Table of change in volume per atom and maximum atomic spin moment for point defects in crystals that contain hafnium

The change in volume per atom and maximum atomic spin moment shown here for 10 point defects in crystals that contain hafnium come from HSE06 calculations run in the unnamed plane-wave code.

| crystal | crystal structure | defect | change in volume (%) | max. spin moment of an atom (μB) |
|---|---|---|---|---|
| Sr2Hf3O8 | C2/m | P-doped, cell of 26 atoms | 3.53 | 0.533 |
| Hf2CN4 | P-3m1 | Bi-doped, cell of 28 atoms | 2.39 | 0.172 |
| HfNb3O6 | R-3 | Br-doped, cell of 40 atoms | 2.16 | 0.354 |
| La2MgHfO6 | P2_1/c | 8.33% N | 1.19 | 0.708 |
| HfN | rock salt | Mn-doped, cell of 32 atoms | -0.26 | 4.275 |
| HfSiO4 | I4_1/amd | Rh-doped, cell of 48 atoms | -0.31 | 0.616 |
| Hf3N4 | I-43d | Cr-doped, cell of 28 atoms | -0.64 | 2.143 |
| HfO2 | Pca2_1 | 12.5% H | -0.66 | 0.088 |
| SrHfO3 | I4/mcm | Sc-doped, cell of 30 atoms | -1.69 | 0.721 |
| HfPbO3 | R3c | Al-doped, cell of 30 atoms | -5.59 | 0.181 |

The maximum atomic spin moment ranges from 0.088 μB for HfO2 with 12.5% H up to 4.275 μB for Mn-doped HfN. In this table, the maximum atomic spin moment and the change in volume per atom don't seem to be related in any clear way. For the 7 crystals that contain oxygen, the mean maximum atomic spin moment comes to 0.457 μB. The remaining crystals average 2.197 μB.